### Crystals of the CsCl type, calculated density of states near the Fermi level and Fermi velocity

The table lists the density of states near the Fermi level and Fermi velocity of 6 crystals of the CsCl type, calculated with revTPSS in VASP 6.6.1. These calculations used structures relaxed in advance with PBE. Unlike the other columns, the mean atomic mass is obtained directly from the formula and not from the calculations.

```
crystal,DOS within 0.2 eV of the Fermi level (states/eV per atom),mean atomic mass (u),mean Fermi velocity (×10⁵ m/s)
ZrNi,1.16,75.0,4.281
NiRu,1.15,79.9,4.258
ZrAl,1.10,59.1,3.505
ZrRh,0.96,97.1,5.451
ZrCo,0.68,75.1,4.799
SiSn,0.55,73.4,13.302
```

The density of states near the Fermi level tends to fall as the Fermi velocity rises across the table. Contrary to this tendency, the density of states near the Fermi level of ZrNi (1.16 states/eV per atom) is higher than that of ZrAl (1.10 states/eV per atom), even though the Fermi velocity of ZrNi (4.281 ×10⁵ m/s) is higher than that of ZrAl (3.505 ×10⁵ m/s).